We calculated the distance to the site's neighbours, substitution energy and change in volume per atom of 17 point defects in crystals that contain aluminium with r2SCAN, using the unnamed plane-wave code. The results are summarized in the table.

```json
[
  {"crystal": "ScAl3C3", "crystal structure": "P6_3/mmc", "defect": "Pb-doped, cell of 56 atoms", "mean distance to neighbours (Å)": 2.235, "substitution energy (eV)": 4.4, "change in volume (%)": 1.6},
  {"crystal": "Cs2AlAgCl6", "crystal structure": "Fm-3m", "defect": "Ge-doped, cell of 40 atoms", "mean distance to neighbours (Å)": 2.509, "substitution energy (eV)": 3.6, "change in volume (%)": 1.1},
  {"crystal": "TaAlCo2", "crystal structure": "Heusler", "defect": "Pb-doped, cell of 32 atoms", "mean distance to neighbours (Å)": 2.660, "substitution energy (eV)": 2.9, "change in volume (%)": 2.1},
  {"crystal": "NbAlRu2", "crystal structure": "Heusler", "defect": "Cd-doped, cell of 32 atoms", "mean distance to neighbours (Å)": 2.739, "substitution energy (eV)": 2.6, "change in volume (%)": 1.0},
  {"crystal": "Al3GaIn2N6", "crystal structure": "P3m1", "defect": "Se-doped, cell of 36 atoms", "mean distance to neighbours (Å)": 2.477, "substitution energy (eV)": 2.3, "change in volume (%)": 5.2},
  {"crystal": "AlGa3In2As6", "crystal structure": "P3m1", "defect": "Hg-doped, cell of 48 atoms", "mean distance to neighbours (Å)": 2.616, "substitution energy (eV)": 2.0, "change in volume (%)": 0.7},
  {"crystal": "Al", "crystal structure": "hcp", "defect": "Bi-doped, cell of 48 atoms", "mean distance to neighbours (Å)": 2.978, "substitution energy (eV)": 2.0, "change in volume (%)": 2.8},
  {"crystal": "Sc2AlSi2", "crystal structure": "P4/mbm", "defect": "Tl-doped, cell of 30 atoms", "mean distance to neighbours (Å)": 2.755, "substitution energy (eV)": 1.4, "change in volume (%)": 1.6},
  {"crystal": "CrAl10W", "crystal structure": "P312", "defect": "Ge-doped, cell of 36 atoms", "mean distance to neighbours (Å)": 2.786, "substitution energy (eV)": 1.0, "change in volume (%)": 0.2},
  {"crystal": "Al6Co3NiRu2", "crystal structure": "Pmmm", "defect": "Ge-doped, cell of 24 atoms", "mean distance to neighbours (Å)": 2.662, "substitution energy (eV)": 1.0, "change in volume (%)": 0.1},
  {"crystal": "AlCo2Si2", "crystal structure": "P-3m1", "defect": "Fe-doped, cell of 45 atoms", "mean distance to neighbours (Å)": 2.444, "substitution energy (eV)": 0.9, "change in volume (%)": 0.1},
  {"crystal": "NbAl5Ni2", "crystal structure": "I4/mmm", "defect": "Co-doped, cell of 32 atoms", "mean distance to neighbours (Å)": 2.556, "substitution energy (eV)": 0.3, "change in volume (%)": -0.2},
  {"crystal": "Ti4Al3Ga", "crystal structure": "Pmmm", "defect": "Nb-doped, cell of 32 atoms", "mean distance to neighbours (Å)": 2.834, "substitution energy (eV)": 0.1, "change in volume (%)": 0.2},
  {"crystal": "Al6Ge5", "crystal structure": "R-3c", "defect": "As-doped, cell of 66 atoms", "mean distance to neighbours (Å)": 2.655, "substitution energy (eV)": 0.1, "change in volume (%)": 0.0},
  {"crystal": "Ti3AlC", "crystal structure": "Pm-3m", "defect": "Sn-doped, cell of 35 atoms", "mean distance to neighbours (Å)": 2.995, "substitution energy (eV)": 0.0, "change in volume (%)": 0.6},
  {"crystal": "Al4Ag3", "crystal structure": "I4/mmm", "defect": "Au-doped, cell of 35 atoms", "mean distance to neighbours (Å)": 2.917, "substitution energy (eV)": -0.2, "change in volume (%)": 0.0},
  {"crystal": "AlAgTe2", "crystal structure": "I-42d", "defect": "S-doped, cell of 32 atoms", "mean distance to neighbours (Å)": 2.464, "substitution energy (eV)": -0.7, "change in volume (%)": -2.2}
]
```

The largest change in volume per atom in the table belongs to Se-doped Al3GaIn2N6, at 5.2 %, and the smallest to S-doped AlAgTe2, at -2.2 %. Crystals with a larger change in volume per atom tend to have a higher substitution energy as well. One exception is Bi-doped Al. Its change in volume per atom of 2.8 % is larger than the 1.1 % of Ge-doped Cs2AlAgCl6, but its substitution energy, 2.0 eV, is lower than that of Ge-doped Cs2AlAgCl6, 3.6 eV. Of the crystals listed, 3 contain silver. Their mean change in volume per atom is -0.4 %, compared with 1.1 % for the others.